The table below lists the calculated densities of states near the Fermi level of 8 crystals that contain nitrogen, obtained with optB86b-vdW in VASP 6.6.1. All geometries come from an earlier relaxation with PBE. Unlike the other columns, the mean atomic mass comes from the chemical formula, not from the calculations.

| crystal | structure | mean atomic mass (u) | DOS within 0.2 eV of the Fermi level (states/eV per atom) |
|---|---|---|---|
| VAlN | P4/nmm | 31 | 0.580 |
| Nb2CN | Imm2 | 53 | 0.529 |
| Ti2N | rutile | 37 | 0.496 |
| Ti2NbN3 | I4/mmm | 38 | 0.447 |
| ZrTiN2 | Pmmn | 42 | 0.392 |
| ZrWMo2N4 | P-3m1 | 65 | 0.386 |
| Zr3Hf2N5 | R-3m | 70 | 0.340 |
| MoBiN3 | P4mm | 69 | 0.131 |

Of all entries, VAlN shows the highest density of states near the Fermi level (0.580 states/eV per atom), while MoBiN3 shows the lowest (0.131 states/eV per atom). Next, set density of states near the Fermi level against mean atomic mass. On the whole, the crystals with a higher density of states near the Fermi level are those with a lower mean atomic mass. Compare Nb2CN with Ti2NbN3. With 0.529 states/eV per atom against 0.447 states/eV per atom, Nb2CN has the higher density of states near the Fermi level, and still its mean atomic mass is higher: 53 u against 38 u. For ZrTiN2 the density of states near the Fermi level is 0.392 states/eV per atom, for ZrWMo2N4 it is 0.386 states/eV per atom, nearly equal. Their mean atomic mass, however, is 42 u and 65 u respectively.